# Effective electron mass, band gap and formation energy of crystals that contain oxygen

CP2K calculations at the PBE level supplied the effective electron mass, band gap and formation energy of the 11 crystals that contain oxygen collected here. The mean atomic mass is not a calculated result. It follows directly from the chemical formula.

```json
[
  {"crystal": "YMg2PO6", "structure": "Cc", "electron mass (mₑ)": 0.441, "band gap (eV)": 3.517, "mean atomic mass (u)": 26, "formation energy (eV/atom)": -2.428},
  {"crystal": "ZrSiSnO6", "structure": "P2", "electron mass (mₑ)": 1.149, "band gap (eV)": 3.492, "mean atomic mass (u)": 37, "formation energy (eV/atom)": -2.309},
  {"crystal": "WMoTeO9", "structure": "P3m1", "electron mass (mₑ)": 0.574, "band gap (eV)": 1.358, "mean atomic mass (u)": 46, "formation energy (eV/atom)": -1.495},
  {"crystal": "ZrHf3O8", "structure": "C2/c", "electron mass (mₑ)": 0.917, "band gap (eV)": 4.396, "mean atomic mass (u)": 63, "formation energy (eV/atom)": -3.528},
  {"crystal": "AlInSiGeO7", "structure": "P1", "electron mass (mₑ)": 0.348, "band gap (eV)": 2.725, "mean atomic mass (u)": 32, "formation energy (eV/atom)": -2.159},
  {"crystal": "HfSnO4", "structure": "P2_12_12", "electron mass (mₑ)": 0.369, "band gap (eV)": 2.568, "mean atomic mass (u)": 60, "formation energy (eV/atom)": -2.499},
  {"crystal": "ZnSnO2", "structure": "P3m1", "electron mass (mₑ)": 0.634, "band gap (eV)": 0.553, "mean atomic mass (u)": 54, "formation energy (eV/atom)": -1.058},
  {"crystal": "Mg4SiGeO8", "structure": "P3m1", "electron mass (mₑ)": 0.401, "band gap (eV)": 3.730, "mean atomic mass (u)": 23, "formation energy (eV/atom)": -2.423},
  {"crystal": "Ba2TeO", "structure": "P3m1", "electron mass (mₑ)": 0.321, "band gap (eV)": 1.250, "mean atomic mass (u)": 105, "formation energy (eV/atom)": -1.802},
  {"crystal": "NbBiO5", "structure": "Cc", "electron mass (mₑ)": 0.685, "band gap (eV)": 0.695, "mean atomic mass (u)": 55, "formation energy (eV/atom)": -1.579},
  {"crystal": "KScZr2O6", "structure": "P4/mmm", "electron mass (mₑ)": 0.868, "band gap (eV)": 1.611, "mean atomic mass (u)": 36, "formation energy (eV/atom)": -2.858}
]
```

The largest effective electron mass in the table belongs to ZrSiSnO6, at 1.149 mₑ, and the smallest effective electron mass to Ba2TeO, at 0.321 mₑ. In this table, effective electron mass and formation energy show no clear relation. A mean effective electron mass of 0.978 mₑ for the 3 crystals that contain zirconium stands against 0.472 mₑ for all the others.